This table gives maximum shift of a host atom and defect formation energy for 16 carbon interstitials, all values calculated with PBE in Quantum ESPRESSO.

```
crystal,crystal structure,defect,max. shift of a host atom (Å),defect formation energy (eV)
C,diamond,"C interstitial, cell of 33 atoms",0.6,11.3
SiC,R3m,"C interstitial, cell of 41 atoms",0.6,7.0
TiN,rock salt,"C interstitial, cell of 33 atoms",1.3,5.5
ZnSe,wurtzite,"C interstitial, cell of 37 atoms",1.1,5.2
Ti3NbN4,P4/mmm,"C interstitial, cell of 33 atoms",1.0,5.1
ScN,rock salt,"C interstitial, cell of 55 atoms",0.6,4.6
TaMoN2,P-3m1,"C interstitial, cell of 37 atoms",0.9,4.1
W3Si5Ge,Cm,"C interstitial, cell of 28 atoms",0.2,4.0
Ag,fcc,"C interstitial, cell of 28 atoms",0.1,4.0
MoGe2,I4/mmm,"C interstitial, cell of 28 atoms",0.2,3.4
RuO2,P4_2/mnm,"C interstitial, cell of 25 atoms",0.4,3.2
HfSiC2,R3m,"C interstitial, +2.25% biaxial strain in the (0001) plane, cell of 29 atoms",0.5,1.5
ZrHfMo4,F-43m,"C interstitial, cell of 25 atoms",0.5,1.1
YB2,P6/mmm,"C interstitial, −1% biaxial strain in the (0001) plane, cell of 37 atoms",0.5,1.0
Mo2N,P6_3/mmc,"C interstitial, cell of 25 atoms",0.1,-0.5
Zr,P6/mmm,"C interstitial, cell of 37 atoms",0.2,-1.6
```

A higher defect formation energy tends to go with a larger maximum shift of a host atom. The C interstitial in Ag departs from this: its defect formation energy is higher than that of the C interstitial in YB2 (4.0 eV against 1.0 eV), yet its maximum shift of a host atom is smaller (0.1 Å against 0.5 Å).

The defect formation energy ranges from −1.6 eV for the C interstitial in Zr to 11.3 eV for the C interstitial in C. Averaged over the 3 crystals that contain carbon, the defect formation energy is 6.6 eV, compared with 3.0 eV for the rest.